# A survey of crystals of three elements: computed degree of spin polarisation near the Fermi level, maximum atomic spin moment and density of states near the Fermi level

Calculations with GPAW at the MS2 level supply the degree of spin polarisation near the Fermi level, maximum atomic spin moment and density of states near the Fermi level of the 15 crystals of three elements assembled in the table. Before these calculations, all structures were relaxed using PBEsol.

| crystal | degree of spin polarisation (%) | max. spin moment of an atom (μB) | DOS within 0.2 eV of the Fermi level (states/eV per atom) |
|---|---|---|---|
| MnGaPt2 (Heusler) | 14 | 3.8 | 0.47 |
| ZrFeF6 (Fm-3m) | 100 | 3.6 | 0.79 |
| Fe2NiSi (F-43m) | 23 | 2.6 | 0.52 |
| HfCrN2 (P4/mmm) | 8 | 2.4 | 0.30 |
| CoCu2Pt (Pmmm) | 32 | 2.0 | 0.40 |
| NbVO4 (P-4m2) | 71 | 1.8 | 0.08 |
| K2MoCl6 (Fm-3m) | 100 | 1.6 | 0.58 |
| HfVSe4 (Cmmm) | 68 | 1.5 | 0.36 |
| GaCo2Re (Heusler) | 61 | 1.4 | 0.40 |
| SrRuO3 (cubic perovskite) | 73 | 1.4 | 0.24 |
| TiCoCu2 (Pmmm) | 27 | 1.2 | 0.65 |
| CeAuSn (P6_3mc) | 95 | 0.8 | 1.95 |
| CaCo2As2 (I4/mmm) | 24 | 0.7 | 0.48 |
| CeNiAs (P6_3/mmc) | 57 | 0.5 | 1.51 |
| CeIr3B2 (P6/mmm) | 47 | 0.4 | 0.67 |

No consistent connection between the density of states near the Fermi level and the degree of spin polarisation near the Fermi level emerges from these data.